This table collects calculated gap between filled and empty levels and defect formation energy for 19 point defects in crystals that contain selenium. The method throughout is PBEsol, and the program is Quantum ESPRESSO 7.5.

| crystal | crystal structure | defect | gap between filled and empty levels (eV) | defect formation energy (eV) |
|---|---|---|---|---|
| CdCu2SiSe4 | I-4 | Cu vacancy (site 2 of 2), cell of 31 atoms | 0.00 | 0.29 |
| AlTlSeS | R3m | S vacancy, cell of 27 atoms | 0.00 | 2.37 |
| Ga2CuAgSe4 | I-4 | Ag vacancy, cell of 31 atoms | 0.00 | 0.53 |
| K2Ag2TeSe | P4mm | K interstitial, cell of 25 atoms | 0.00 | 1.62 |
| Ag2WGeSe6 | R3 | W-on-Ag antisite (site 1 of 2), cell of 30 atoms | 0.00 | 0.45 |
| GeAsSe | – | As vacancy, sheet, cell of 23 atoms | 0.00 | 1.55 |
| Zn2HgTe2Se | P3m1 | Cu interstitial, cell of 25 atoms | 0.00 | 1.83 |
| Zn2SeS | P-4m2 | Cu interstitial, cell of 33 atoms | 0.00 | 2.76 |
| Zn2Cd4Se3S3 | P3m1 | Cd vacancy (site 3 of 4), cell of 35 atoms | 0.00 | 2.96 |
| Pb5Se2S3 | R-3m | S vacancy (site 1 of 2), cell of 29 atoms | 0.18 | 2.07 |
| GeSn4Te4Se | R3m | Ge-on-Sn antisite (site 4 of 4), cell of 30 atoms | 0.20 | 0.47 |
| GeSb2Te3Se | – | Te-on-Se antisite, sheet, cell of 28 atoms | 0.27 | 0.22 |
| Hg2SeS | P-4m2 | S vacancy, cell of 31 atoms | 0.32 | 1.34 |
| Bi2SeO2 | I4/mmm | Se interstitial, cell of 26 atoms | 0.69 | 2.29 |
| AlAgSe2 | I-42d | Se interstitial, cell of 33 atoms | 0.94 | 1.57 |
| Cd4SeS3 | P3m1 | S vacancy (site 3 of 3), cell of 31 atoms | 1.08 | 2.81 |
| CdSe | wurtzite | Se vacancy, cell of 35 atoms | 1.12 | 1.51 |
| Zn6Te2SeS3 | Pmm2 | S vacancy (site 1 of 3), cell of 23 atoms | 1.19 | 3.26 |
| Ga2In4Se5S | – | Ga-on-In antisite (site 2 of 4), sheet, cell of 36 atoms | 1.67 | −0.15 |

The defect formation energy ranges from −0.15 eV for the Ga-on-In antisite in Ga2In4Se5S to 3.26 eV for the S vacancy in Zn6Te2SeS3. Sorting the table by the defect formation energy leaves the gap between filled and empty levels without any clear pattern. The defects are neutral, and their energies are for atoms exchanged with the pure elements.